Work function and density of states near the Fermi level for a set of films with (110) faces

The entries in the table are the work function and density of states near the Fermi level of 9 films with (110) faces, computed with PBEsol in VASP 6.6.1.

<table>
<tr><th>crystal</th><th>crystal structure</th><th>film</th><th>work function (eV)</th><th>DOS within 0.2 eV of the Fermi level (states/eV per atom)</th></tr>
<tr><td>MgTa2CdN4(110)</td><td>–</td><td>9 Å, Cd at the surface</td><td>2.837</td><td>0.284</td></tr>
<tr><td>LaIrP(110)</td><td>I4_1md</td><td>5.8 Å</td><td>3.293</td><td>0.481</td></tr>
<tr><td>LiBi(110)</td><td>P4/mmm</td><td>14.1 Å</td><td>3.894</td><td>0.434</td></tr>
<tr><td>Hf2Au(110)</td><td>I4/mmm</td><td>9.1 Å</td><td>3.937</td><td>1.321</td></tr>
<tr><td>In5TlTe3(110)</td><td>–</td><td>12 Å, Tl at the surface</td><td>4.138</td><td>0.365</td></tr>
<tr><td>MnCoSn2(110)</td><td>Heusler</td><td>8.9 Å</td><td>4.339</td><td>0.673</td></tr>
<tr><td>Ga2Cu(110)</td><td>antifluorite</td><td>6.1 Å</td><td>4.486</td><td>0.422</td></tr>
<tr><td>InP(110)</td><td>rock salt</td><td>3.9 Å</td><td>4.680</td><td>0.308</td></tr>
<tr><td>Ta5Nb9Au6(110)</td><td>–</td><td>12 Å, Au at the surface</td><td>4.739</td><td>1.036</td></tr>
</table>

The largest work function in the table belongs to Ta5Nb9Au6(110) (4.739 eV), the smallest to MgTa2CdN4(110) (2.837 eV). No clear trend links the density of states near the Fermi level to the work function among the entries listed.